I calculated the estimated Vickers hardness, elastic constant C13 and elastic constant C33 of 10 crystals that contain germanium with MACE-MPA-0 in MACE, and the table below lists the results.

| crystal | structure | estimated Vickers hardness (GPa) | C13 (GPa) | C33 (GPa) |
|---|---|---|---|---|
| Si7GeC8 | R3m | 23.03 | 61.1 | 503.31 |
| Si4GeC5 | I-4 | 22.70 | 146.4 | 326.49 |
| Si6GeSnC6 | R3m | 12.36 | 101.5 | 271.32 |
| GeSnC3 | R3m | 7.87 | 99.7 | 334.04 |
| Si13Ge | R3m | 7.29 | 41.1 | 172.18 |
| Si9Ge | R3m | 7.24 | 40.9 | 170.58 |
| Ge3Sn3N8 | P-6 | 7.15 | 72.0 | 247.53 |
| SiGe3 | P-4m2 | 6.57 | 56.0 | 116.25 |
| Ge4Sn | R3m | 4.45 | 38.2 | 116.90 |
| Si3GeSn2 | I-4m2 | 4.22 | 55.5 | 98.53 |

The elastic constant C13 ranges from 38.2 GPa for Ge4Sn to 146.4 GPa for Si4GeC5. I see the elastic constant C33 and the elastic constant C13 rising together in most cases: a crystal with a higher elastic constant C33 usually has a higher elastic constant C13. Si7GeC8 does not fit this: its elastic constant C33 is higher than that of Si6GeSnC6 (503.31 GPa against 271.32 GPa), yet its elastic constant C13 is lower (61.1 GPa against 101.5 GPa). For the 4 entries that contain carbon, the mean elastic constant C13 comes to 102.2 GPa, compared with 50.6 GPa for all others.